The table lists the gap between filled and empty levels and outward shift of the neighbours of 10 point defects in crystals that contain tin, calculated with rev-vdW-DF2 in VASP.

| crystal | crystal structure | defect | gap between filled and empty levels (eV) | mean outward shift of neighbours (Å) |
|---|---|---|---|---|
| SnBiSbSe4 | R3m | Sn-on-Se antisite (next to 3 Bi and 3 Sb), cell of 28 atoms | 0.000 | 0.000 |
| SnPbTeSe | P4/nmm | Sn vacancy, cell of 31 atoms | 0.000 | -0.026 |
| Sc2SnTe4 | R-3m | Sn vacancy, cell of 27 atoms | 0.000 | 0.002 |
| SnSb2Te4 | R-3m | Te-on-Sb antisite, cell of 28 atoms | 0.000 | 0.034 |
| TiSnSe2S2 | P3m1 | S-on-Sn antisite, cell of 24 atoms | 0.136 | -0.079 |
| SnSeS | P3m1 | S-on-Sn antisite (next to 6 Se), cell of 24 atoms | 0.287 | -0.096 |
| PtSnSe2S2 | Pm | Pt-on-Se antisite (next to 2 Pt and 1 Sn), cell of 24 atoms | 0.560 | -0.181 |
| PtSnS4 | P3m1 | Sn-on-Pt antisite, cell of 24 atoms | 0.695 | 0.167 |
| SnPbO2 | P4/nmm | Sn-on-Pb antisite, +1.6% biaxial strain in the (001) plane, cell of 32 atoms | 0.884 | -0.081 |
| HfSnS4 | P3m1 | Hf vacancy, cell of 23 atoms | 1.128 | 0.051 |

Knowing the outward shift of the neighbours of a crystal in this table says little about its gap between filled and empty levels. The largest outward shift of the neighbours in the table belongs to the Sn-on-Pt antisite in PtSnS4 (0.167 Å), the smallest to the Pt-on-Se antisite in PtSnSe2S2 (-0.181 Å).